### Computed values of longitudinal speed of sound and shear modulus: crystals of space group Cm

Values of longitudinal speed of sound and shear modulus are given for 18 crystals of space group Cm. All were calculated with SevenNet-0 in SevenNet.

| crystal | longitudinal speed of sound (km/s) | shear modulus (GPa) |
|---|---|---|
| Zr2HfNb2N5 | 6.8 | 88.5 |
| MnCoB | 6.5 | 86.4 |
| YScIn2N4 | 6.2 | 75.6 |
| FeNi3B4 | 7.0 | 64.5 |
| CoNiRu | 5.5 | 59.7 |
| AlGa2InO6 | 6.4 | 57.2 |
| LuGa3O6 | 5.6 | 52.5 |
| NiCu2Ag | 4.3 | 31.0 |
| Al5InSbAs4P | 5.0 | 26.5 |
| MgCd4Se2S3 | 4.2 | 24.6 |
| MgZn2CdS4 | 5.0 | 22.8 |
| Al4Sb3As | 4.4 | 19.5 |
| Ti4SN4O | 4.9 | 19.4 |
| MgCu3O4 | 5.3 | 16.9 |
| ZnCd4HgS6 | 3.9 | 15.8 |
| AlGa3Bi2As2 | 3.3 | 15.5 |
| In6SbAs4P | 3.4 | 15.4 |
| Si3Sn6Pb | 3.5 | 13.3 |

Crystals with a higher shear modulus tend to have a higher longitudinal speed of sound. The tendency does not hold in every case. Compare NiCu2Ag and MgCu3O4: the former has the higher shear modulus (31.0 GPa against 16.9 GPa), but its longitudinal speed of sound is lower (4.3 km/s against 5.3 km/s). The 3 crystals that contain nitrogen have a mean shear modulus of 61.2 GPa, the remaining ones a mean of 34.8 GPa.